Calculated change in volume per atom, density of states near the Fermi level and distance to the site's neighbours are given for 8 point defects in crystals that contain germanium. The calculations were done with PBE in the unnamed code.

```
crystal      crystal structure                                                               defect  change in volume (%)  DOS within 0.4 eV of the Fermi level (states/eV per atom)  mean distance to neighbours (Å)
Co3PtSi3Ge                  R3                                                             16.7% Ga                   6.7                                                      0.489                            2.748
LaPd2Ge2                I4/mmm                                           Ba-doped, cell of 25 atoms                   1.8                                                      0.621                            3.418
Ge7Sn                     Amm2                                                             7.14% As                   1.6                                                      0.161                            2.588
Ti2Ta2Si3Ge                 Pm                                           In-doped, cell of 32 atoms                   1.3                                                      0.629                            2.828
WGe2                      Immm  Hf-doped, +0.8% biaxial strain in the (100) plane, cell of 27 atoms                   0.8                                                      0.315                            2.791
Ge4Sn                     C2/m                                                              4.17% P                   0.1                                                      0.126                            2.522
Si4Ge2SnC3                 R3m                                           As-doped, cell of 40 atoms                  -0.3                                                      0.146                            2.344
HfGe2Sn                    R3m                                                             12.5% As                  -0.6                                                      0.293                            2.685
```

Crystals with a larger distance to the site's neighbours mostly have a higher density of states near the Fermi level as well. This is a tendency, not a strict rule. Ba-doped LaPd2Ge2 is an exception. Its distance to the site's neighbours is larger than that of In-doped Ti2Ta2Si3Ge (3.418 Å against 2.828 Å). Yet its density of states near the Fermi level, 0.621 states/eV per atom, is lower than that of In-doped Ti2Ta2Si3Ge, 0.629 states/eV per atom. The crystals that contain tin number 4. A mean distance to the site's neighbours of 2.535 Å is found for them, against 2.946 Å for the rest.